**Calculated work function and density of states near the Fermi level for films that contain silicon**

The table lists the work function and density of states near the Fermi level of 12 films that contain silicon, calculated with PBEsol in VASP 6.6.1.

```
crystal,crystal structure,film,work function (eV),DOS within 0.2 eV of the Fermi level (states/eV per atom)
ThPd2Si2(100),I4/mmm,10.4 Å,4.19,0.69
Ti7Ru14Si5Pb2(110),–,"15 Å, Pb at the surface",4.19,0.48
VCo2WSi2(010),Pmc2_1,20.4 Å,4.46,0.87
NbReSi(10-10),P-62m,17.7 Å,4.53,0.57
Si2Ge3C(11-20),P3m1,5.6 Å,4.61,0.27
TaNiSi(110),half-Heusler,6.0 Å,4.76,0.65
NiRuSi2(110),–,"8 Å, Ru at the surface",4.79,0.57
Pt3Si2Ge(100),–,"8 Å, Ge at the surface",4.86,0.44
SiGeC(11-20),P3m1,4.9 Å,4.89,0.46
NiPtSi2(110),P4mm,9.2 Å,4.92,0.23
PdSi(100),Pnma,16.6 Å,4.98,0.35
Si2GeC(010),Cm,5.1 Å,5.12,0.40
```

The work function and the density of states near the Fermi level broadly run in opposite directions: crystals with a larger work function generally have a lower density of states near the Fermi level. Compare SiGeC(11-20) with Si2Ge3C(11-20): the work function is 4.89 eV against 4.61 eV, so larger for SiGeC(11-20), while the density of states near the Fermi level of SiGeC(11-20) is higher, 0.46 states/eV per atom against 0.27 states/eV per atom. The mean work function is 4.87 eV over the 4 crystals that contain germanium and 4.60 eV over the remainder.